Crystals of two elements: volume per atom, entropy at 298 K and Grüneisen parameter

We ran PET-OMAD-S calculations in UPET for 11 crystals of two elements. The table shows the resulting volume per atom, entropy at 298 K and Grüneisen parameter.

```
crystal	structure	volume per atom (Å³)	entropy at 298 K (J/(K·mol of atoms))	Grüneisen parameter at 300 K
Ge3C	P-4m2	16.80	24.2	1.18
OsTe2	Pa-3	22.00	34.3	1.38
NbP2	C2/m	15.64	22.2	0.97
ScAg4	I4/m	17.15	38.0	2.00
LuIn3	Cu3Au type	23.22	48.5	1.67
NaZn2	cubic Laves	17.84	39.4	1.98
HfNi	Cmcm	15.75	37.0	1.66
Al2Pt	antifluorite	17.07	28.8	1.44
AgPt	P4/mmm	15.65	39.9	2.63
HfO2	I4_1/amd	13.79	21.1	0.65
Cr3W	Fm-3m	12.37	25.6	1.78
```

- Of all crystals in the table, AgPt has the largest Grüneisen parameter (2.63). HfO2 has the smallest Grüneisen parameter (0.65).
- As a rule, a larger Grüneisen parameter comes with a higher entropy at 298 K. There may be exceptions.
- The trend is not strict. For ScAg4 the Grüneisen parameter is 2.00, for LuIn3 it is 1.67. So ScAg4 has the larger Grüneisen parameter. But the entropy at 298 K of ScAg4 (38.0 J/(K·mol of atoms)) is lower than that of LuIn3 (48.5 J/(K·mol of atoms)).
- The Grüneisen parameter of LuIn3 is 1.67. That of HfNi is 1.66, almost the same. Still, their entropy at 298 K values differ clearly: 48.5 J/(K·mol of atoms) and 37.0 J/(K·mol of atoms).